The table below lists the electron affinity, ionisation energy and band gap of 7 films with (11-20) faces, as calculated with PBE+D3 in VASP. The structures used here were relaxed beforehand with LDA, a separate method from the one used for the properties.

```
crystal         crystal structure    film  electron affinity (eV)  ionisation energy (eV)  band gap (eV)
CsICl2(11-20)                R-3m   9.0 Å                     3.5                   5.607           2.08
MgHgSe2(11-20)               P3m1   8.5 Å                     4.2                   5.765           1.54
CdHgSeS(11-20)                R3m   8.4 Å                     4.5                   5.539           1.07
Hg2TeS(11-20)                 R3m   6.5 Å                     4.3                   5.089           0.82
ZnCdO2(11-20)                 R3m  10.0 Å                     4.9                   5.559           0.71
Li3Sb(11-20)             P6_3/mmc   9.1 Å                     3.3                   3.987           0.70
Ge3C(11-20)                  P3m1   8.9 Å                     4.3                   4.575           0.25
```

As a broad tendency, the crystals with a larger band gap are also the ones with a higher ionisation energy, though not in every case. Not every pair fits the tendency. The band gap of CsICl2(11-20) (2.08 eV) is larger than that of MgHgSe2(11-20) (1.54 eV), but the ionisation energy of CsICl2(11-20), 5.607 eV, is lower than the 5.765 eV found for MgHgSe2(11-20).

For ZnCdO2(11-20) and Li3Sb(11-20), the band gap is almost equal, at 0.71 eV and 0.70 eV, whereas the ionisation energy is clearly different, at 5.559 eV and 3.987 eV. Of the crystals in the table, CsICl2(11-20) has the largest band gap, at 2.08 eV, and Ge3C(11-20) the smallest band gap, at 0.25 eV.